For 9 oxygen interstitials, the table gives the gap between filled and empty levels and defect formation energy. These are calculated values, obtained with rVV10 in the unnamed plane-wave code.

```
crystal     crystal structure                            defect  gap between filled and empty levels (eV)  defect formation energy (eV)
AlGa2Te3                 C2/m  O interstitial, cell of 37 atoms                                     0.911                        −3.415
Hf5Se9S                  P3m1  O interstitial, cell of 46 atoms                                     0.263                        −1.874
W4Te7Se                    Cm  O interstitial, cell of 25 atoms                                     0.663                        −1.322
GeBiSbTe4                R-3m  O interstitial, cell of 43 atoms                                     0.457                        −0.915
GeBi3SbTe7               P3m1  O interstitial, cell of 37 atoms                                     0.408                        −0.619
WMoTeSe3                   Cm  O interstitial, cell of 25 atoms                                     0.304                         0.126
AlB5N6                     Cm  O interstitial, cell of 37 atoms                                     1.718                         0.305
BN                        R3m  O interstitial, cell of 51 atoms                                     3.053                         1.570
C                    P6_3/mmc  O interstitial, cell of 49 atoms                                     0.059                         1.606
```

The gap between filled and empty levels does not appear to depend in any clear way on the defect formation energy for these crystals. At 1.606 eV, the O interstitial in C tops the table in defect formation energy, while the O interstitial in AlGa2Te3 sits at the bottom with −3.415 eV. The 5 crystals that contain tellurium have a mean defect formation energy of −1.229 eV. The others average 0.402 eV.